Elastic constant C13 and maximum zone-centre phonon frequency without LO shift of crystals that contain nitrogen

The table lists the elastic constant C13 and maximum zone-centre phonon frequency without LO shift of 7 crystals that contain nitrogen, as calculated with SevenNet-l3i5 in SevenNet. No calculation is needed for the mean atomic mass, which is given by the formula.

```
crystal    structure  C13 (GPa)  mean atomic mass (u)  max. phonon at Γ, no LO shift (cm⁻¹)
ScBN2            R3m      103.6                  20.9                                  1026
Ti2VCN2         P3m1      228.7                  31.1                                   623
Y2ScBN4       I4/mmm      112.1                  36.2                                   672
ZrGeN2          R-3m      142.8                  48.0                                   476
Zr2VMo2N5        R3m      263.8                  49.5                                   753
HfTi2N3        P-3m1      193.5                  52.7                                   543
HfMoCN           R3m      264.4                  75.1                                   613
```

Crystals with a higher mean atomic mass tend to have a higher elastic constant C13 as well. This does not hold for every pair. ZrGeN2 has a higher mean atomic mass than Ti2VCN2 (48.0 u against 31.1 u), but a lower elastic constant C13 (142.8 GPa against 228.7 GPa). For HfMoCN, an elastic constant C13 of 264.4 GPa is calculated, which is the highest in the table. The lowest elastic constant C13 is that of ScBN2, 103.6 GPa.